The table below lists the Fermi velocity and formation energy of 6 crystals that contain zirconium, as calculated with r2SCAN in GPAW.

```
crystal     structure  mean Fermi velocity (×10⁵ m/s)  formation energy (eV/atom)
ZrWC2            Pmm2                            3.10                     −0.1106
ZrTl           P4/nmm                            3.40                     −0.0059
ZrS       zinc blende                            3.61                     −1.1836
ZrHfSiGe         Pmmm                            4.95                     −0.5371
ZrHfCN           P3m1                            5.55                     −1.3743
ZrSiC2         P4/mmm                            7.25                      0.1945
```

ZrSiC2 shows the highest formation energy in the table (0.1945 eV/atom), while the lowest belongs to ZrHfCN (−1.3743 eV/atom). Sorting the crystals by formation energy gives no recognizable order in the Fermi velocity.